# A table of distance to the site's neighbours, change in volume per atom and substitution energy for point defects in crystals that contain palladium

Here, 11 point defects in crystals that contain palladium are listed with their distance to the site's neighbours, change in volume per atom and substitution energy. Each value was computed with PET-OMAD-S in UPET 0.3.1.

```
crystal    crystal structure                      defect  mean distance to neighbours (Å)  change in volume (%)  substitution energy (eV)
PdTeSe                  P3m1   S-doped, cell of 27 atoms                           2.4674                -0.661                     0.158
NiPdSi2               P2_1/m  In-doped, cell of 32 atoms                           2.7121                 2.628                     3.031
ScTaPd6               P4/mmm  Zr-doped, cell of 32 atoms                           2.8032                 0.272                     0.493
TiPd2WSi4             P4/mmm  Cd-doped, cell of 32 atoms                           2.8701                 1.612                     2.017
Al3Pd2                 P-3m1  Cd-doped, cell of 30 atoms                           2.6668                 1.494                     1.199
ScPd6Sb               P4/mmm  Ge-doped, cell of 32 atoms                           2.7626                -1.051                     0.164
Pd4SiGe                  P-6  Zn-doped, cell of 36 atoms                           2.6094                -0.143                     0.299
In3Pd2                 P-3m1  Pb-doped, cell of 30 atoms                           2.8030                 0.950                     0.898
Pd                       fcc  Nb-doped, cell of 27 atoms                           2.7179                 0.359                    -2.871
PdSi                    Pnma  Al-doped, cell of 32 atoms                           2.5998                 0.222                    -0.551
PdPt                    R-3m  Cu-doped, cell of 32 atoms                           2.7160                -0.617                    -0.047
```

The change in volume per atom ranges from -1.051 % for Ge-doped ScPd6Sb to 2.628 % for In-doped NiPdSi2. Most crystals with a larger change in volume per atom also show a higher substitution energy. This does not have to hold for every pair. The trend does not hold for Nb-doped Pd and Ge-doped ScPd6Sb. Nb-doped Pd has a change in volume per atom of 0.359 %, while Ge-doped ScPd6Sb has -1.051 %. However, Nb-doped Pd has a substitution energy of -2.871 eV, which is lower than the 0.164 eV of Ge-doped ScPd6Sb. The defects are neutral. Their energies are for atoms exchanged with the pure elements.